## Comparing densities of states near the Fermi level across crystals of three elements

For this part of the report we calculated the densities of states near the Fermi level of 11 crystals of three elements using revPBE in SIESTA, and the results are collected in the table. For the crystal structures we relied on a previous relaxation done with LDA. The mean atomic mass column is simply worked out from each formula.

| crystal | DOS within 0.2 eV of the Fermi level (states/eV per atom) | mean atomic mass (u) |
|---|---|---|
| SrLaGe4 (P6/mmm) | 0.476 | 86.17 |
| Ru2PS (Pmm2) | 0.576 | 66.29 |
| Ru2SN (Pmm2) | 0.571 | 62.05 |
| VMoN2 (P6_3/mmc) | 0.426 | 43.73 |
| Ru2AsS (Pmm2) | 0.509 | 77.28 |
| Ti2InAg (P4mm) | 0.984 | 79.61 |
| Zr2Ti3N5 (R-3m) | 0.380 | 39.61 |
| Zr2Ru3N5 (R-3m) | 0.377 | 55.57 |
| Ga2BiAs (R3m) | 0.073 | 105.84 |
| MnMoN2 (P6_3/mmc) | 0.409 | 44.73 |
| Zr2Mo3N5 (R-3m) | 0.488 | 54.03 |

Knowing the density of states near the Fermi level of a crystal in this table does not tell us much about its mean atomic mass. Looking at the density of states near the Fermi level, the two ends are Ti2InAg (0.984 states/eV per atom) and Ga2BiAs (0.073 states/eV per atom).